Each row is one of 11 crystals that contain manganese. The columns hold volume per atom and net spin moment per atom. The values come from PBE+D3(BJ) calculations run in VASP.

| crystal | volume per atom (Å³) | net moment per atom (μB) |
|---|---|---|
| MnO2 (rutile) | 9.414 | 1.000 |
| MnO2 (Pnma) | 10.055 | 1.000 |
| Mn2FeO6 (Cmce) | 10.879 | 0.889 |
| Mn3CrO8 (R-3m) | 10.880 | 0.917 |
| VMn3O8 (R-3m) | 10.943 | 0.832 |
| Mn2CrO6 (Cmce) | 10.972 | 0.889 |
| MnC2O6 (P2_1/c) | 14.028 | 0.333 |
| TaMnS4 (P-6m2) | 17.236 | 0.190 |
| MgMnPCl (R3m) | 18.799 | 1.085 |
| Mn4TeSe3 (Amm2) | 18.891 | 0.703 |
| MnCl2 (P4_2/nmc) | 25.626 | 1.667 |

No clear trend links net spin moment per atom and volume per atom in these data.